In GPAW, with SCAN, the densities of states near the Fermi level were calculated for 16 crystals of space group P3m1, and the table reports the results. Before these calculations, all structures were relaxed with PBEsol. Mean atomic masses in the table follow directly from the formulas and are not results of the calculations.

| crystal | DOS within 0.2 eV of the Fermi level (states/eV per atom) | mean atomic mass (u) |
|---|---|---|
| Ga2InBi2P | 0.155 | 117.20 |
| GaCuSeO | 0.372 | 57.06 |
| Al2BSb3 | 0.035 | 71.68 |
| BeGeAs2 | 0.040 | 57.87 |
| WSiC2 | 0.341 | 58.99 |
| Al3CuAg | 0.265 | 50.47 |
| GaAuSe2 | 0.268 | 106.16 |
| BSbN2 | 0.223 | 40.15 |
| GaCuTeO | 0.457 | 69.22 |
| GaBSb2 | 0.076 | 81.01 |
| AlGaBi2 | 0.033 | 128.67 |
| Zr4Ge3Sn | 0.550 | 87.69 |
| InAg | 0.305 | 111.34 |
| SiSn | 0.158 | 73.40 |
| Si4Ge3Sn | 0.059 | 56.12 |
| Al2BSbAs2 | 0.078 | 56.06 |

At 0.550 states/eV per atom, the density of states near the Fermi level of Zr4Ge3Sn is the highest in the set. That of AlGaBi2, 0.033 states/eV per atom, is the lowest. For these crystals, knowing the mean atomic mass says little about the density of states near the Fermi level. Averaged over the 3 crystals that contain copper, the density of states near the Fermi level comes to 0.365 states/eV per atom. For the others the mean is 0.179 states/eV per atom.

Calculations of this kind do not show whether all of these crystals can be made, and some exist only on paper.